### Formation energy, density and volume per atom in a set of crystals of three elements

Using vdW-DF3-opt1 in Quantum ESPRESSO 7.5, the formation energy, density and volume per atom were calculated for 8 crystals of three elements, and these values make up the table below. Unlike the other columns, the mean atomic mass was not calculated but taken from the formula of each crystal.

\begin{tabular}{lrrrrr}
\hline
crystal & structure & mean atomic mass (u) & formation energy (eV/atom) & density (g/cm³) & volume per atom (Å³) \\
\hline
GeBi2Te4 & I-4m2 & 143.00 & -0.0460 & 7.223 & 32.87 \\
AlGaBi2 & I-42d & 128.67 & 0.0537 & 6.662 & 32.07 \\
CdSn4Te5 & I4 & 122.53 & -0.3118 & 6.585 & 30.90 \\
Sn2TeSe & Pmn2\_1 & 111.00 & -0.3606 & 6.334 & 29.10 \\
Sc2GeTe4 & I-4m2 & 96.13 & -0.8330 & 5.633 & 28.34 \\
Cd2TeSe & P4/nmm & 107.85 & -0.3519 & 7.170 & 24.98 \\
CdSn4S5 & I4 & 74.75 & -0.5870 & 5.273 & 23.54 \\
B3P2N & Cmcm & 18.06 & -0.3305 & 2.268 & 13.23 \\
\hline
\end{tabular}

The density ranges from 2.268 g/cm³ for B3P2N, which has the lowest density, up to 7.223 g/cm³ for GeBi2Te4, which has the highest density. Crystals with a higher mean atomic mass tend to have a higher density as well, although this is a general tendency and not a strict rule. CdSn4Te5 does not follow this trend, however: its mean atomic mass is higher than that of Cd2TeSe (122.53 u against 107.85 u), yet its density, 6.585 g/cm³, is lower than the 7.170 g/cm³ of Cd2TeSe. Density is the mean atomic mass divided by the volume per atom, so heavier atoms can be offset by a larger volume. This is what happens for CdSn4Te5: its volume per atom is 30.90 Å³, compared with 24.98 Å³ for Cd2TeSe, which makes it the less dense of the two even though its atoms are heavier. The 5 crystals that contain tellurium have a mean density of 6.589 g/cm³, compared with 4.734 g/cm³ for the rest.